The table below covers 8 crystals that contain phosphorus. Its columns give the minimum direct gaps. None of these values was measured. They come from PBEsol0 calculations in VASP 6.6.1. The geometry of each crystal was relaxed earlier, using PBEsol. The column for mean atomic mass needs no calculation. The formula gives it directly.

```
crystal	mean atomic mass (u)	minimum direct gap (eV)
AlGaP2Se8 (C2)	66	2.996
GaIn2As2P (Imm2)	80	1.356
Al3SbAsP (Imm2)	51	2.535
GaP (zinc blende)	50	3.454
Al7As2P3N2 (Cm)	33	2.286
OsP2 (Pnnm)	84	2.569
Na6BiP (P-6m2)	47	0.979
In4Sb3P (P-4m2)	107	0.890
```

The mean atomic mass and the minimum direct gap do not follow each other in any clear way in this set. The largest minimum direct gap belongs to GaP (3.454 eV). The smallest minimum direct gap belongs to In4Sb3P (0.890 eV).